Density of states near the Fermi level and maximum atomic spin moment of point defects in crystals that contain ruthenium

The following table gathers 18 point defects in crystals that contain ruthenium, together with their density of states near the Fermi level and maximum atomic spin moment as calculated at the PBEsol level in VASP 6.6.1.

| crystal | crystal structure | defect | DOS within 0.4 eV of the Fermi level (states/eV per atom) | max. spin moment of an atom (μB) |
|---|---|---|---|---|
| FeRu2Sn | Heusler | Sn-on-Ru antisite, cell of 32 atoms | 0.71 | 3.093 |
| Mn2PtRuP2 | Pmn2_1 | 12.5% Co | 0.51 | 3.046 |
| Al2RhRu | P4/mmm | 25% Mn | 0.37 | 2.625 |
| Fe7Ru | Im-3m | Fe vacancy (next to 8 Fe), cell of 31 atoms | 1.05 | 2.391 |
| CoNiRu2 | Pmmm | 25% Fe | 1.34 | 2.315 |
| IrRu | WC type | 8.33% Fe | 0.95 | 2.258 |
| ZnRu2Si | P4/mmm | 6.25% Fe | 0.72 | 2.220 |
| Co5Ir5Ru2 | P3m1 | 16.7% Pt | 1.19 | 1.632 |
| CaRuPb2O6 | R-3 | In-doped, cell of 30 atoms | 0.37 | 1.442 |
| CoRuSi | P-62m | Ni-doped, cell of 27 atoms | 1.13 | 1.328 |
| Co3IrRu | Cm | 14.3% Cu | 1.46 | 1.259 |
| Sr3ZrTiRuO9 | P3m1 | 16.7% La | 0.22 | 1.098 |
| Ba2HfRuO6 | Fm-3m | 16.7% N | 0.43 | 0.722 |
| Sr2RuSnO6 | I4/m | 16.7% N | 0.44 | 0.554 |
| SrRuO3 | I4/mcm | 16.7% N | 0.43 | 0.329 |
| Ni3Pt2Ru | C2/m | 16.7% Cu | 1.47 | 0.254 |
| Sr2TiRuO6 | P4/mmm | 16.7% N | 0.27 | 0.082 |
| CoNi2RuGe4 | Pm | Co vacancy (site 2 of 2), cell of 31 atoms | 0.42 | 0.029 |

As for the maximum atomic spin moment, the two ends of the range are marked by the Sn-on-Ru antisite in FeRu2Sn with 3.093 μB and by the Co vacancy in CoNi2RuGe4 with 0.029 μB. Knowing the maximum atomic spin moment of a crystal here tells you little about its density of states near the Fermi level, since the two show no clear connection.